The table below lists Debye temperature, formation energy, bulk modulus and Young's modulus for 10 crystals of four elements, calculated with PET-MAD-S 1.6 in UPET 0.3.1.

| crystal | elastic Debye temperature (K) | formation energy (eV/atom) | bulk modulus (GPa) | Young's modulus (GPa) |
|---|---|---|---|---|
| Ti6V3WSi6 (P312) | 582 | −0.772 | 155.82 | 258 |
| ScAl2In3N6 (P31m) | 509 | −0.859 | 162.58 | 187 |
| YSc2InP4 (I4/mmm) | 410 | −1.239 | 90.86 | 123 |
| TiVSiGe (Pm) | 399 | −0.330 | 132.45 | 130 |
| TaNbW2As8 (Cm) | 358 | −0.334 | 120.76 | 191 |
| AlGa2In3P6 (Cm) | 356 | −0.453 | 71.79 | 100 |
| PdPtSiGe (P2_1/m) | 316 | −0.525 | 139.96 | 158 |
| Ge2Sn4Te3Se3 (P2/m) | 228 | −0.215 | 45.52 | 67 |
| Hf4Te3SeS4 (R3m) | 210 | −1.461 | 39.92 | 60 |
| Mg4Cd5HgTe10 (C222) | 150 | −0.749 | 36.95 | 30 |

In most pairs of crystals, the one with the higher Debye temperature also has the higher bulk modulus. An exception: YSc2InP4 has a Debye temperature of 410 K against 316 K for PdPtSiGe, so the higher value, but a bulk modulus of 90.86 GPa against 139.96 GPa, which is lower. Of the crystals, 3 contain tellurium. Their Debye temperature averages 196 K, against 419 K for the remainder. Some of these crystals exist only on paper. Calculations of this kind cannot show whether all of them can be made.